This section collects formation energy and median optical transition energy for 11 crystals that contain oxygen. The values are results of r2SCAN+rVV10 calculations carried out with VASP.

```
crystal     structure  formation energy (eV/atom)  median optical transition energy (eV)
Mn3TeO6           R-3                       -1.79                                    8.3
Ba2HfTiO6      P4/mmm                       -3.67                                    8.1
GeSnO3            R-3                       -1.58                                    7.4
GeSn3O6            R3                       -1.64                                    6.9
Mg2ZnGe3O6         Pm                       -1.74                                    6.3
SnPb5O8           P-1                       -1.37                                    5.6
SiPb5O8           P-1                       -1.58                                    5.6
Mg2ZnSn3O6         Pm                       -1.83                                    5.3
Mn3WO6            R-3                       -2.17                                    4.7
In2Ge2O5        P-3m1                       -1.21                                    4.6
Mn3MoO6           R-3                       -2.11                                    1.0
```

No clear connection between the formation energy and the median optical transition energy can be seen in these data.